# Data on volume per atom and formation energy for crystals that contain carbon

Using GPAW at the PBEsol level, we calculated the volume per atom and formation energy of 10 crystals that contain carbon. The table summarizes the results.

```
crystal,structure,volume per atom (Å³),formation energy (eV/atom)
AgBC,P6_3/mmc,10.00,0.362
Si4GeSnC6,Cm,11.51,0.096
NbSi2C3,P3m1,11.56,0.032
SiGe5Sn3C9,P31m,13.09,0.508
Ti4SiC,Imma,15.20,-0.313
Si3GeC,Cm,16.26,0.222
ZrSi4Ge4C,Cm,19.24,0.196
GePb3C2,Imm2,22.10,1.130
Y6GaInC2,Fm-3m,22.58,-0.563
Na6TeC,R-3m,27.25,0.239
```

- Na6TeC has the largest volume per atom in the table at 27.25 Å³, while AgBC has the smallest at 10.00 Å³.
- The formation energy and the volume per atom show no clear relation in this table.
- For the 6 crystals that contain silicon, the volume per atom averages 14.48 Å³, compared with 20.48 Å³ for the rest.